# Crystals with the wurtzite structure: calculated Poisson's ratio, lattice parameter c, c-axis phonon-limited hole mobility at 300 K and basal-plane phonon-limited electron mobility at 300 K

For 6 crystals with the wurtzite structure, the Poisson's ratio, lattice parameter c, c-axis phonon-limited hole mobility at 300 K and basal-plane phonon-limited electron mobility at 300 K listed in the table are results of calculations carried out with VASP 6.6.1 at the r2SCAN level. Mobilities combine HSE06 bands (VASP) with GGA electron–phonon couplings (Quantum ESPRESSO).

\begin{tabular}{lrrrr}
\hline
crystal & Poisson's ratio & c (Å) & c-axis phonon-limited hole mobility at 300 K (cm²/(V s)) & basal-plane phonon-limited electron mobility at 300 K (cm²/(V s)) \\
\hline
CdS & 0.37 & 6.7731 & 19.55 & 390 \\
CdSe & 0.37 & 7.0836 & 33.28 & 698 \\
MgTe & 0.34 & 7.4512 & 30.87 & 424 \\
InN & 0.32 & 5.7284 & 48.57 & 6277 \\
AlAs & 0.26 & 6.5868 & 131.12 & 194 \\
AlN & 0.24 & 4.9761 & 162.76 & 971 \\
\hline
\end{tabular}

On the whole, the c-axis phonon-limited hole mobility at 300 K and the Poisson's ratio move in opposite directions: where the c-axis phonon-limited hole mobility at 300 K is higher, the Poisson's ratio is usually lower. A counterexample is provided by CdSe, whose c-axis phonon-limited hole mobility at 300 K is higher than that of MgTe (33.28 cm²/(V s) against 30.87 cm²/(V s)) while its Poisson's ratio is higher (0.37 against 0.34).